Calculations with PBE in Quantum ESPRESSO give the band gap and effective electron mass of 11 crystals that contain oxygen. The table collects the results. A prior relaxation with PBEsol provided the crystal structures.

| crystal | structure | band gap (eV) | electron mass (mₑ) |
|---|---|---|---|
| In2Ge2O7 | C2/m | 2.1 | 0.244 |
| AlIn3O6 | R3 | 1.8 | 0.212 |
| Zr3Hf2O10 | C2/m | 3.5 | 0.870 |
| Mg2ZrHfO6 | Fm-3m | 0.8 | 0.246 |
| La2YScO6 | P2_1/c | 4.3 | 1.526 |
| Na3LiNb4O12 | R3 | 3.0 | 1.047 |
| MnCr2O4 | I4_1md | 1.2 | 1.131 |
| Ca2GeO4 | P6_3mc | 3.0 | 0.433 |
| NaClO3 | P2_1/m | 5.1 | 2.511 |
| In2O3 | P-3m1 | 0.8 | 0.132 |
| LaGaO3 | cubic perovskite | 3.4 | 0.581 |

We may divide the table into two groups. The 3 crystals that contain indium have a mean band gap of 1.6 eV. The others have one of 3.0 eV. The effective electron mass and the band gap tend to rise together. Where the effective electron mass is larger, the band gap is mostly larger too. MnCr2O4 is an exception. Its effective electron mass is larger than that of Ca2GeO4 (1.131 mₑ against 0.433 mₑ). Yet its band gap, 1.2 eV, is smaller than that of Ca2GeO4, 3.0 eV. Mg2ZrHfO6 is a further exception. Its effective electron mass is larger than that of AlIn3O6, 0.246 mₑ against 0.212 mₑ. Yet its band gap is smaller, 0.8 eV against 1.8 eV.